This screening covered 12 crystals that contain oxygen. Their density of states near the Fermi level, net spin moment per atom and degree of spin polarisation near the Fermi level were computed with LDA in FLEUR MaX-R8.1 and are collected in the table. The atomic positions and cell shapes had already been relaxed with PBEsol, not with the method used for these calculations. Keep in mind that the mean atomic mass is taken from the formula and is not an output of the calculations.

| crystal | structure | mean atomic mass (u) | DOS within 0.2 eV of the Fermi level (states/eV per atom) | net moment per atom (μB) | degree of spin polarisation (%) |
|---|---|---|---|---|---|
| HfRuPb2O6 | I4/m | 79.0 | 0.399 | 0.2 | 46.0 |
| Nd2PdO4 | I4/mmm | 65.6 | 2.806 | 0.8 | 97.5 |
| Ba2CeRuO6 | Fm-3m | 61.2 | 0.485 | 0.2 | 54.3 |
| La2CoO4 | I4/mmm | 57.2 | 0.394 | 0.2 | 70.6 |
| La2NiO4 | I4/mmm | 57.2 | 0.276 | 0.1 | 48.9 |
| PrGaO3 | cubic perovskite | 51.7 | 2.075 | 0.4 | 100.0 |
| SmNiO3 | cubic perovskite | 51.4 | 1.822 | 1.0 | 89.5 |
| Sr2RuSnO6 | Fm-3m | 49.1 | 0.457 | 0.2 | 73.6 |
| Fe2Ni2O | Cmmm | 49.0 | 0.859 | 1.4 | 39.1 |
| NdVO3 | cubic perovskite | 48.6 | 2.162 | 0.7 | 81.5 |
| MoTeO4 | Cmmm | 47.9 | 0.436 | 0.3 | 40.4 |
| SrEuTi2O6 | I-42m | 43.1 | 1.019 | 0.7 | 87.2 |

Crystals with a higher density of states near the Fermi level tend to have a higher degree of spin polarisation near the Fermi level as well, though not without exceptions. Compare Fe2Ni2O and La2CoO4. The density of states near the Fermi level of Fe2Ni2O (0.859 states/eV per atom) is higher than that of La2CoO4 (0.394 states/eV per atom), but the degree of spin polarisation near the Fermi level of Fe2Ni2O (39.1 %) is lower than that of La2CoO4 (70.6 %).